The values of mean nearest-neighbour distance, surface energy, work function and density of states near the Fermi level shown here for 10 films with (010) faces were obtained from calculations with r2SCAN, run in VASP 6.6.1.

| crystal | crystal structure | film | mean nearest-neighbour distance (Å) | surface energy (J/m²) | work function (eV) | DOS within 0.2 eV of the Fermi level (states/eV per atom) |
|---|---|---|---|---|---|---|
| Al3CoNiCu(010) | Amm2 | 8.2 Å | 2.4416 | 1.647 | 4.765 | 0.450 |
| Ag2Pd3Sn(010) | C2/m | 8.3 Å | 2.7401 | 1.240 | 4.559 | 0.429 |
| Ca3Au(010) | Pnma | 14.6 Å | 3.0049 | 0.535 | 2.726 | 0.822 |
| HfTi2CN2(010) | Immm | 4.4 Å | 2.1137 | 1.681 | 2.496 | 0.452 |
| PdPtSi2(010) | Pmn2_1 | 16.6 Å | 2.4134 | 1.668 | 4.951 | 0.348 |
| Nb3CN2(010) | Amm2 | 18.3 Å | 2.0694 | 3.230 | 4.285 | 0.367 |
| TiAl2(010) | Pmmn | 7.5 Å | 2.7556 | 1.635 | 4.019 | 0.698 |
| W2MoSi4Ge2(010) | C2/m | 9.1 Å | 2.5449 | 2.166 | 4.388 | 0.443 |
| AlCuAg2(010) | Cm | 8.9 Å | 2.5421 | 1.295 | 4.020 | 0.310 |
| CrB4(010) | Pnnm | 8.2 Å | 1.7594 | 4.234 | 5.973 | 0.292 |

In density of states near the Fermi level, the table spans from CrB4(010), at 0.292 states/eV per atom, up to Ca3Au(010), at 0.822 states/eV per atom. Crystals with a larger work function tend to have a lower density of states near the Fermi level, though not in every case.

A departure from this pattern is seen for Al3CoNiCu(010) and AlCuAg2(010). Their work functions are 4.765 eV and 4.020 eV, so Al3CoNiCu(010) has the larger work function, but the densities of states near the Fermi level are 0.450 states/eV per atom and 0.310 states/eV per atom, so the density of states near the Fermi level of Al3CoNiCu(010) is higher. For TiAl2(010) and AlCuAg2(010), the work function is nearly equal (4.019 eV against 4.020 eV), whereas the density of states near the Fermi level differs markedly (0.698 states/eV per atom against 0.310 states/eV per atom).